**Table of Fermi velocity and density of states near the Fermi level for a set of crystals of space group Cmcm that contain boron**

Calculations with PBE in SIESTA 5.4.2 have now been completed for 6 crystals of space group Cmcm that contain boron, and the table presents the resulting Fermi velocity and density of states near the Fermi level.

\begin{tabular}{lrr}
\hline
crystal & mean Fermi velocity (×10⁵ m/s) & DOS within 0.2 eV of the Fermi level (states/eV per atom) \\
\hline
TaB & 6.577 & 0.208 \\
MoB & 5.671 & 0.455 \\
VB & 3.881 & 0.300 \\
FeB & 3.047 & 0.709 \\
NiB & 4.287 & 0.306 \\
NbB & 5.872 & 0.238 \\
\hline
\end{tabular}

At the upper end of the range, TaB reaches a Fermi velocity of 6.577 ×10⁵ m/s. At the lower end stands FeB, with 3.047 ×10⁵ m/s. In general, the higher the density of states near the Fermi level, the lower the Fermi velocity, with some exceptions. The comparison of MoB with VB runs against this tendency. Although the density of states near the Fermi level of MoB is higher, at 0.455 states/eV per atom compared with 0.300 states/eV per atom, its Fermi velocity of 5.671 ×10⁵ m/s is higher than the 3.881 ×10⁵ m/s of VB. The Fermi velocity increases steadily along the series VB 3.881 ×10⁵ m/s, NbB 5.872 ×10⁵ m/s, TaB 6.577 ×10⁵ m/s, in which one element is replaced by the next heavier member of its group.